Computed maximum zone-centre phonon frequency without LO shift and minimum optical phonon frequency for crystals that contain calcium

We ran PET-OMat-S calculations in UPET 0.3.1 for 19 crystals that contain calcium. The table shows the resulting maximum zone-centre phonon frequency without LO shift and minimum optical phonon frequency.

```
crystal             max. phonon at Γ, no LO shift (cm⁻¹)  min. optical phonon at Γ (cm⁻¹)
CaFeCoP2 (I-4m2)                                   389.5                              193
CaAl2S4 (spinel)                                   384.4                              122
Ca3BiN (Pm-3m)                                     286.4                               99
SrCaLi2H6 (P4/mmm)                                1306.9                               89
Sr3Ca (Cu3Au type)                                 119.2                               77
Ca4Sb2O (I4/mmm)                                   324.3                               59
Ca2MgHgPd (Imm2)                                   240.9                               57
Ca3Te2Se (P-6m2)                                   244.2                               55
Ca2ZnBi2 (Ibam)                                    181.7                               43
BaCaSb4 (Pm)                                       172.1                               41
CaHfCu10 (P6/mmm)                                  314.3                               28
CaGa2Te4 (Cccm)                                    226.7                               27
CaZnCd2F8 (Immm)                                   445.4                              -37
CaSi6N8 (Imm2)                                    1073.7                              -65
Ca3CrReSe7 (I4mm)                                  272.5                              -87
Ca3CS (Pm-3m)                                      385.3                              -97
CaAlCuAs2 (Pmmm)                                   228.1                             -116
CaZnGeSe3 (P-6)                                    174.4                             -132
Ca2VSbO6 (I4/m)                                    721.0                             -151
```

Knowing the minimum optical phonon frequency of a crystal here does not tell much about its maximum zone-centre phonon frequency without LO shift. In the table, a negative frequency stands for an imaginary one. An imaginary frequency means that the structure is not stable in this form.